The table lists the maximum atomic spin moment and gap between filled and empty levels of 12 point defects in crystals that contain oxygen, calculated with HSE03 in the unnamed plane-wave code. Before these calculations, the structures were relaxed with r2SCAN.

```json
[
  {"crystal": "LuAsO4", "crystal structure": "I4_1/amd", "defect": "As vacancy, cell of 47 atoms", "max. spin moment of an atom (μB)": 0.32, "gap between filled and empty levels (eV)": 1.58},
  {"crystal": "Sc2AlGaO6", "crystal structure": "Cm", "defect": "N-doped, cell of 40 atoms", "max. spin moment of an atom (μB)": 0.56, "gap between filled and empty levels (eV)": 2.06},
  {"crystal": "BiSb3Br4O4", "crystal structure": "–", "defect": "Sn-doped, sheet, cell of 24 atoms", "max. spin moment of an atom (μB)": 0.17, "gap between filled and empty levels (eV)": 0.85},
  {"crystal": "HfO2", "crystal structure": "Pca2_1", "defect": "Hf vacancy, cell of 23 atoms", "max. spin moment of an atom (μB)": 0.86, "gap between filled and empty levels (eV)": 0.79},
  {"crystal": "SrTiO3", "crystal structure": "cubic perovskite", "defect": "O interstitial, cell of 41 atoms", "max. spin moment of an atom (μB)": 1.25, "gap between filled and empty levels (eV)": 2.52},
  {"crystal": "GaBO3", "crystal structure": "R-3c", "defect": "Zn-doped, cell of 40 atoms", "max. spin moment of an atom (μB)": 0.21, "gap between filled and empty levels (eV)": 0.00},
  {"crystal": "CsBe2BO3F2", "crystal structure": "R32", "defect": "Cl-doped, cell of 36 atoms", "max. spin moment of an atom (μB)": 0.14, "gap between filled and empty levels (eV)": 0.48},
  {"crystal": "ScAlIn2O6", "crystal structure": "P-6m2", "defect": "N-doped, cell of 30 atoms", "max. spin moment of an atom (μB)": 0.65, "gap between filled and empty levels (eV)": 3.08},
  {"crystal": "Zr2HfTiO8", "crystal structure": "C222", "defect": "Sb-doped, cell of 36 atoms", "max. spin moment of an atom (μB)": 0.19, "gap between filled and empty levels (eV)": 0.65},
  {"crystal": "Li4Co3OF8", "crystal structure": "Cm", "defect": "Fe-doped, cell of 48 atoms", "max. spin moment of an atom (μB)": 3.44, "gap between filled and empty levels (eV)": 2.28},
  {"crystal": "Na2LiRh3O6", "crystal structure": "C2/m", "defect": "Na vacancy, cell of 35 atoms", "max. spin moment of an atom (μB)": 0.15, "gap between filled and empty levels (eV)": 0.00},
  {"crystal": "ZrTiO4", "crystal structure": "C2/m", "defect": "V-doped, cell of 36 atoms", "max. spin moment of an atom (μB)": 0.72, "gap between filled and empty levels (eV)": 3.19}
]
```

Highest value of maximum atomic spin moment: Fe-doped Li4Co3OF8, 3.44 μB. Lowest value: Cl-doped CsBe2BO3F2, 0.14 μB. A larger gap between filled and empty levels generally goes with a larger maximum atomic spin moment. N-doped Sc2AlGaO6 and the Hf vacancy in HfO2 run against this tendency. N-doped Sc2AlGaO6 has the larger gap between filled and empty levels, 2.06 eV against 0.79 eV, but its maximum atomic spin moment, 0.56 μB, is smaller than the 0.86 μB of the Hf vacancy in HfO2.